Using GPAW at the r2SCAN level, we have calculated the change in volume per atom and distance to the site's neighbours of 15 point defects in crystals that contain oxygen. The results are collected in the table below.

```
crystal,crystal structure,defect,change in volume (%),mean distance to neighbours (Å)
Sr2TiTaO6,P4/mmm,25% Bi,1.29,2.824
SrSiO3,cubic perovskite,"Na-doped, cell of 40 atoms",-1.10,2.579
CdO,rock salt,25% In,2.40,2.372
Bi2O3,P31c,12.5% Cd,-0.96,2.292
SnO2,rutile,"25% F, +3% biaxial strain in the (001) plane",5.58,2.247
ScTaO4,I-4m2,25% F,4.40,2.154
MgO,rock salt,"Zn-doped, cell of 32 atoms",0.27,2.130
Mg3ZnO4,Pmm2,"16.7% Li, +0.75% biaxial strain in the (010) plane",-1.70,2.091
YAlO3,R32,25% Ti,-4.54,2.090
AgO,P4_2/mmc,25% N,-2.23,2.086
ZnCuO2,R3m,25% In,4.89,2.058
Ba3HfTi2O9,Amm2,11.1% N,0.86,2.038
HfWO5,Pm,"20% N, +2% biaxial strain in the (100) plane",1.20,1.994
Ta2O5,C2/c,10% N,1.65,1.982
InCu7O4,C2/m,25% N,-3.98,1.823
```

For the crystals listed, knowledge of the change in volume per atom gives little indication of the distance to the site's neighbours. Of the crystals considered, Sr2TiTaO6 with 25% Bi has the largest distance to the site's neighbours, at 2.824 Å, whereas InCu7O4 with 25% N has the smallest, at 1.823 Å.